Each row gives one of 9 crystals that contain silicon, with the density and formation energy calculated with LDA in Quantum ESPRESSO 7.5.

```
crystal     structure  density (g/cm³)  formation energy (eV/atom)
TiSi2O6          C222            2.423                     -3.1736
TiSi5N8           I-4            3.624                     -1.4196
TiSi             Pnma            4.467                     -0.8642
Si2GeSnC2        P3m1            5.008                      0.3826
MoSi2            Fddd            6.472                     -0.5119
ZrCo6Si6       P6/mmm            6.853                     -0.7025
Ru5Si3           Pbam            9.771                     -0.4781
Co2IrSi3       P4/mmm            9.872                     -0.4753
W2MoSi3Ge3         C2           10.233                     -0.2039
```

As a rule, the density is higher where the formation energy is higher, with some exceptions. One exception is Si2GeSnC2. It has a higher formation energy than Ru5Si3, 0.3826 eV/atom against -0.4781 eV/atom, but a lower density, 5.008 g/cm³ against 9.771 g/cm³. At 0.3826 eV/atom, the formation energy of Si2GeSnC2 is the highest in the table. That of TiSi2O6, at -3.1736 eV/atom, is the lowest. Averaged over the 3 crystals that contain titanium, the formation energy is -1.8191 eV/atom, against -0.3315 eV/atom for the rest.